## Calculated maximum zone-centre phonon frequency without LO shift and Debye temperature for crystals of space group P-6m2

The table lists maximum zone-centre phonon frequency without LO shift and Debye temperature for 13 crystals of space group P-6m2, all calculated at the r2SCAN level with the unnamed plane-wave code.

```
crystal    max. phonon at Γ, no LO shift (cm⁻¹)  elastic Debye temperature (K)
Ag2AuSn                                   150.0                            107
InAg2Au                                   159.4                            171
CuIr3                                     240.4                            360
BaAlGa                                    259.5                            271
SrCdSi                                    272.0                            283
NiRu3                                     274.3                            512
TaCo6W                                    313.3                            497
NbMoSiC                                   583.1                            561
VMo3N4                                    589.3                            768
NbMo3N4                                   616.1                            773
TaMo3N4                                   627.6                            716
Zr2TiNbN4                                 658.0                            679
Nb3MoN4                                   662.6                            716
```

A higher Debye temperature tends to come with a higher maximum zone-centre phonon frequency without LO shift in this set. Compare VMo3N4 with Zr2TiNbN4. The Debye temperature of VMo3N4 is 768 K, that of Zr2TiNbN4 679 K, and yet the maximum zone-centre phonon frequency without LO shift of VMo3N4 (589.3 cm⁻¹) is lower than that of Zr2TiNbN4 (658.0 cm⁻¹). Between Ag2AuSn (150.0 cm⁻¹) and Nb3MoN4 (662.6 cm⁻¹) lies the whole spread of maximum zone-centre phonon frequency without LO shift in this table. Each step down the group increases the maximum zone-centre phonon frequency without LO shift, as the series shows: VMo3N4 589.3 cm⁻¹, NbMo3N4 616.1 cm⁻¹, TaMo3N4 627.6 cm⁻¹.